# Computed bulk modulus, Grüneisen parameter, Young's modulus and mean nearest-neighbour distance of crystals of three elements

The table below lists the bulk modulus, Grüneisen parameter, Young's modulus and mean nearest-neighbour distance of 16 crystals of three elements. I calculated all values with PBEsol in VASP.

| crystal | structure | bulk modulus (GPa) | Grüneisen parameter at 300 K | Young's modulus (GPa) | mean nearest-neighbour distance (Å) |
|---|---|---|---|---|---|
| K2PtBr4 | P4/mmm | 12.3 | 1.403 | 17.5 | 2.7030 |
| MgCdTe2 | Cm | 38.6 | 0.295 | 33.0 | 2.7926 |
| LuBSe3 | R-3c | 60.5 | 0.397 | 64.2 | 2.1157 |
| BPS4 | I-4 | 39.2 | 0.570 | 68.6 | 1.9459 |
| SnPbTe2 | P4/mmm | 46.7 | 2.418 | 72.2 | 3.1849 |
| Zn4TeS3 | P-43m | 69.4 | 0.853 | 81.0 | 2.3785 |
| MgSiSe3 | R-3 | 67.5 | 1.278 | 82.4 | 2.4951 |
| MgPdSb | half-Heusler | 90.4 | 1.781 | 88.2 | 2.7133 |
| Ca4Se3S | Pm-3m | 54.1 | 1.501 | 88.8 | 2.9100 |
| PdSbS | P2_13 | 106.2 | 1.381 | 103.5 | 2.5112 |
| Al4AsP3 | P-4m2 | 83.1 | 0.483 | 112.6 | 2.3843 |
| LiGa2Ir | Heusler | 139.9 | 1.914 | 118.1 | 2.6051 |
| Al4NiPt3 | Im-3m | 193.8 | 3.110 | 122.5 | 2.6158 |
| LaRh2Si2 | I4/mmm | 143.6 | 1.583 | 215.2 | 2.5546 |
| Co2RuSi3 | P4/mmm | 251.7 | 2.724 | 222.7 | 2.4182 |
| Ti4FeRe3 | Im-3m | 236.4 | 1.670 | 261.1 | 2.6418 |

Of all the crystals here, Co2RuSi3 has the highest bulk modulus (251.7 GPa), while K2PtBr4 has the lowest (12.3 GPa). Crystals with a higher Young's modulus mostly have a higher bulk modulus as well. The tendency does not hold for Ca4Se3S and Zn4TeS3. The Young's modulus of Ca4Se3S is 88.8 GPa and that of Zn4TeS3 is 81.0 GPa, but the bulk modulus of Ca4Se3S, 54.1 GPa, is lower than the 69.4 GPa of Zn4TeS3.